Here we collect 9 crystals of space group Fmm2 that contain sulfur and their lattice parameter a and lattice parameter b. Every value was calculated with r2SCAN, using GPAW.

```
crystal,a (Å),b (Å)
In4TeSe2S,6.822,11.62
Ga4TeSeS2,6.247,10.90
Cs4Ge3S3,8.941,10.38
Ag3SBr,9.250,9.81
GaAgHg2Se2S2,8.430,8.47
Cu2HgSnSe2S2,8.103,8.12
ZnAu2GeSe2S2,7.664,7.99
ZnAg2GeSe2S2,7.618,7.86
FeCu2SnS4,7.707,7.71
```

Sorting by lattice parameter b does not bring the lattice parameter a into any recognisable order.

Keep in mind that these calculations say nothing about whether every crystal here can be made. Some are known only on paper.